The table below lists the calculated maximum shift of a host atom and defect formation energy of 8 point defects in crystals that contain germanium. All values were obtained with PET-OMAD-S in UPET.

| crystal | crystal structure | defect | max. shift of a host atom (Å) | defect formation energy (eV) |
|---|---|---|---|---|
| SiGeSe2S2 | C2 | S-on-Se antisite, cell of 30 atoms | 0.08 | -0.27 |
| Ru4Si3Ge | R3 | Ru-on-Ge antisite, cell of 32 atoms | 0.23 | 2.18 |
| GeO2 | Pbcn | O interstitial, cell of 25 atoms | 0.47 | 6.51 |
| Si3Ge4Sn | Amm2 | H interstitial, cell of 33 atoms | 0.49 | 0.80 |
| Ge5Sn3 | P-43m | Sn vacancy, cell of 31 atoms | 0.63 | 2.13 |
| Cs2HgGeCl6 | Amm2 | Cs interstitial, cell of 31 atoms | 1.05 | -0.89 |
| SrPd2Ge2 | I4/mmm | Sr interstitial, cell of 26 atoms | 1.37 | 3.31 |
| Si4Ge5Sn2C | Cm | Sn interstitial, cell of 25 atoms | 1.59 | 2.50 |

No clear connection between the maximum shift of a host atom and the defect formation energy emerges from these values.